# Computed elastic constant C13, refractive index, elastic constant C33 and bulk modulus of crystals of space group I-4

The table below lists the elastic constant C13, refractive index, elastic constant C33 and bulk modulus of 12 crystals of space group I-4, all calculated with PBEsol in the unnamed code.

<table>
<tr><th>crystal</th><th>C13 (GPa)</th><th>long-wavelength refractive index</th><th>C33 (GPa)</th><th>bulk modulus (GPa)</th></tr>
<tr><td>SiGe5N8</td><td>163.1</td><td>2.37</td><td>287.36</td><td>203.2</td></tr>
<tr><td>ZnBeGe2N4</td><td>144.6</td><td>2.40</td><td>300.28</td><td>190.5</td></tr>
<tr><td>ScAl2InN4</td><td>143.5</td><td>2.45</td><td>202.31</td><td>168.5</td></tr>
<tr><td>Al5AsN4</td><td>126.1</td><td>2.52</td><td>244.19</td><td>159.7</td></tr>
<tr><td>Sr2SiGeN4</td><td>93.8</td><td>2.34</td><td>125.40</td><td>126.7</td></tr>
<tr><td>AlAg2BS4</td><td>75.5</td><td>2.65</td><td>106.95</td><td>88.1</td></tr>
<tr><td>AlGaAg2S4</td><td>63.9</td><td>2.60</td><td>86.92</td><td>73.6</td></tr>
<tr><td>LiAl2AgS4</td><td>51.1</td><td>2.29</td><td>74.44</td><td>58.8</td></tr>
<tr><td>GaAgSiSe4</td><td>32.2</td><td>2.80</td><td>50.93</td><td>36.2</td></tr>
<tr><td>GaAgSnS4</td><td>30.5</td><td>2.70</td><td>51.61</td><td>33.8</td></tr>
<tr><td>LiGaSnS4</td><td>26.5</td><td>2.37</td><td>46.49</td><td>27.1</td></tr>
<tr><td>CaIn2Te4</td><td>16.0</td><td>3.04</td><td>11.83</td><td>17.1</td></tr>
</table>

Ranking the crystals by elastic constant C13 and by bulk modulus gave the same sequence, with no exceptions. Of the crystals in the table, SiGe5N8 had the highest bulk modulus, at 203.2 GPa, and CaIn2Te4 the lowest bulk modulus, at 17.1 GPa. The 5 crystals that contain nitrogen had a mean bulk modulus of 169.7 GPa, against 47.8 GPa for the remaining crystals.

The results did not tell us which of these crystals can actually be made, and some of them have so far existed only on paper.